Formation energy and density of crystals that contain nickel: calculated values

For each of 11 crystals that contain nickel, the table gives the formation energy and density as calculated with PBE in Quantum ESPRESSO 7.5.

| crystal | structure | formation energy (eV/atom) | density (g/cm³) |
|---|---|---|---|
| NiPdSi2 | Pmc2_1 | -0.4971 | 6.740 |
| NiAg7 | Cmmm | 0.0972 | 9.965 |
| CoNi3Si4 | R3 | -0.4464 | 6.388 |
| Co2NiPtSi4 | Pm | -0.5615 | 7.875 |
| NiRh7 | Im-3m | 0.3233 | 11.423 |
| Ni2CuO4 | spinel | -0.7639 | 5.900 |
| FeNi2 | cubic Laves | 0.0967 | 8.169 |
| NiPd | R-3m | 0.0627 | 10.265 |
| Ni2CuPt | P-6m2 | 0.0511 | 12.327 |
| ZrNiMoSi2 | I-4m2 | -0.4861 | 6.504 |
| CoNi3Si4 | Pm | -0.5028 | 5.960 |

The formation energy is highest for NiRh7 (0.3233 eV/atom) and lowest for Ni2CuO4 (-0.7639 eV/atom). Crystals with a higher density mostly have a higher formation energy as well.

An exception to this is Co2NiPtSi4. Its density (7.875 g/cm³) is higher than that of CoNi3Si4 (R3) (6.388 g/cm³), yet its formation energy (-0.5615 eV/atom) is lower than the -0.4464 eV/atom of CoNi3Si4 (R3). Averaged over the 5 crystals that contain silicon, the formation energy is -0.4988 eV/atom. For the rest it is -0.0222 eV/atom.